**Density, formation energy and volume per atom of crystals that contain germanium**

For 9 crystals that contain germanium, the density, formation energy and volume per atom were obtained from PBE calculations in GPAW and are collected in the following table. The values of the mean atomic mass follow from the formula of each crystal and are not computed quantities.

| crystal | structure | density (g/cm³) | formation energy (eV/atom) | volume per atom (Å³) | mean atomic mass (u) |
|---|---|---|---|---|---|
| BaSiGe | R3m | 4.5 | -0.30 | 29.069 | 79.35 |
| Si2Ge5Sn5 | Cm | 5.0 | 0.08 | 28.027 | 84.41 |
| Ge2Sn | P-3m1 | 5.2 | 0.04 | 27.928 | 87.99 |
| Sc2GeTe3Se | Imm2 | 5.3 | -0.89 | 27.909 | 89.19 |
| Si5Ge5Pb2 | P3m1 | 5.1 | 0.21 | 25.105 | 76.50 |
| ZrSi5Ge3C3 | P3m1 | 4.0 | 0.25 | 16.709 | 40.46 |
| VW3Si4Ge4 | Imm2 | 9.7 | -0.15 | 14.397 | 83.78 |
| GeSnO4 | P-42_1m | 6.4 | -1.59 | 11.092 | 42.56 |
| Si3GeC6 | Cm | 3.8 | 0.52 | 9.907 | 22.90 |

Crystals with a higher formation energy tend to have a lower density. This tendency does not hold for Ge2Sn and BaSiGe. Although Ge2Sn has the higher formation energy of the two (0.04 eV/atom against -0.30 eV/atom), its density, 5.2 g/cm³, is higher than that of BaSiGe, 4.5 g/cm³.